The following table lists 13 crystals of space group P-4m2 together with their bulk modulus and maximum zone-centre phonon frequency without LO shift, values that were obtained from GFN1-xTB calculations carried out in tblite 0.8.0.

```json
[
  {"crystal": "NbSi3C4", "bulk modulus (GPa)": 169.9, "max. phonon at Γ, no LO shift (cm⁻¹)": 754.6},
  {"crystal": "B2AsP", "bulk modulus (GPa)": 157.4, "max. phonon at Γ, no LO shift (cm⁻¹)": 742.9},
  {"crystal": "HfTi3S8", "bulk modulus (GPa)": 89.9, "max. phonon at Γ, no LO shift (cm⁻¹)": 358.6},
  {"crystal": "Si7Sn", "bulk modulus (GPa)": 81.3, "max. phonon at Γ, no LO shift (cm⁻¹)": 456.1},
  {"crystal": "Si3Sn", "bulk modulus (GPa)": 80.4, "max. phonon at Γ, no LO shift (cm⁻¹)": 454.8},
  {"crystal": "TaSi3Ge4", "bulk modulus (GPa)": 77.8, "max. phonon at Γ, no LO shift (cm⁻¹)": 346.1},
  {"crystal": "SiGe3", "bulk modulus (GPa)": 72.9, "max. phonon at Γ, no LO shift (cm⁻¹)": 318.5},
  {"crystal": "SiGe2Sn", "bulk modulus (GPa)": 72.5, "max. phonon at Γ, no LO shift (cm⁻¹)": 334.5},
  {"crystal": "GaInP2", "bulk modulus (GPa)": 72.1, "max. phonon at Γ, no LO shift (cm⁻¹)": 334.1},
  {"crystal": "Al6AsP5", "bulk modulus (GPa)": 69.5, "max. phonon at Γ, no LO shift (cm⁻¹)": 425.8},
  {"crystal": "AlIn5P6", "bulk modulus (GPa)": 69.1, "max. phonon at Γ, no LO shift (cm⁻¹)": 365.6},
  {"crystal": "Ga2AsP", "bulk modulus (GPa)": 62.7, "max. phonon at Γ, no LO shift (cm⁻¹)": 297.1},
  {"crystal": "GaAlAs2", "bulk modulus (GPa)": 61.8, "max. phonon at Γ, no LO shift (cm⁻¹)": 328.1}
]
```

- Looking across the table, the maximum zone-centre phonon frequency without LO shift is mostly higher where the bulk modulus is higher, even if this does not hold for every pair of crystals.
- An exception can be seen in SiGe3 compared with AlIn5P6, since SiGe3 has a higher bulk modulus (72.9 GPa as opposed to 69.1 GPa) but a lower maximum zone-centre phonon frequency without LO shift (318.5 cm⁻¹ as opposed to 365.6 cm⁻¹).
- Within this set, NbSi3C4 has the highest bulk modulus, at 169.9 GPa, whereas GaAlAs2 has the lowest bulk modulus, at 61.8 GPa.